The table gives band gaps of 17 crystals of space group Cm. These are calculated values, obtained with HSE03 in VASP. All geometries come from a prior relaxation with r2SCAN. Note on the mass column: it is taken from the formula and was not calculated.

| crystal | band gap (eV) | mean atomic mass (u) |
|---|---|---|
| Mg2SiGeO6 | 5.1 | 24.53 |
| Sc3InO6 | 4.9 | 34.57 |
| ScAl3N4 | 4.8 | 22.74 |
| ScAl3Ga2N6 | 4.1 | 29.12 |
| ScInO3 | 3.8 | 41.55 |
| Mg2Zn2SiGeO8 | 3.6 | 29.15 |
| Ba2SrTi3O9 | 3.3 | 43.32 |
| Al3InN4 | 3.3 | 31.47 |
| BaSrTi2O6 | 3.2 | 41.67 |
| Al4Ga3InN8 | 3.1 | 34.00 |
| Ta3VN4O4 | 2.2 | 59.48 |
| YScIn2N4 | 1.9 | 52.44 |
| ZnCd3Se2S2 | 1.7 | 78.08 |
| Si7Ge9 | 0.9 | 53.14 |
| In2PN | 0.0 | 68.66 |
| Al4SbN3 | 0.0 | 33.96 |
| Hg4TeSe2S | 0.0 | 140.00 |

In most cases, a higher mean atomic mass goes with a smaller band gap. The trend fails for Ba2SrTi3O9 and Al4SbN3. Of the two, Ba2SrTi3O9 has the higher mean atomic mass, at 43.32 u against 33.96 u. Yet its band gap of 3.3 eV is larger than the 0.0 eV of Al4SbN3. The 7 crystals that contain oxygen have a mean band gap of 3.7 eV. The others average 2.0 eV. With 34.00 u and 33.96 u, Al4Ga3InN8 and Al4SbN3 match in mean atomic mass. In band gap they differ, at 3.1 eV and 0.0 eV.